**Energy above the bulk, band gap and layer spacing of sheets that contain selenium**

Calculated values of energy above the bulk, band gap and layer spacing are given for 10 sheets that contain selenium. All calculations were carried out in GPAW 26.7.0 at the r2SCAN+D3(BJ) level.

```
crystal,form,energy above the bulk (J/m²),band gap (eV),layer spacing (Å)
PtSe2,3 layers,0.5,0.37,5.3352
Pt4Se7S,2 layers,0.5,0.68,5.3842
Hf3SeS5,3 layers,0.3,1.41,5.9745
VSe2,5 layers,0.5,0.00,6.1941
MoSe2,4 layers,0.4,0.00,6.4582
NbRhTe2Se2,2 layers,0.4,0.00,6.4913
GeTeSe,3 layers,0.4,0.00,6.5492
HgSnSe2,3 layers,0.4,0.00,7.9573
GaSe,4 layers,0.3,1.75,8.0427
Bi2TeSe2,2 layers,0.3,1.08,9.9585
```

The layer spacing ranges from 5.3352 Å for PtSe2 to 9.9585 Å for Bi2TeSe2. In general, a higher energy above the bulk goes with a smaller layer spacing in this table, although the relation does not hold for every pair. Against this tendency, the layer spacing of GeTeSe (6.5492 Å) is larger than that of Hf3SeS5 (5.9745 Å), even though the energy above the bulk of GeTeSe (0.4 J/m²) is higher than that of Hf3SeS5 (0.3 J/m²).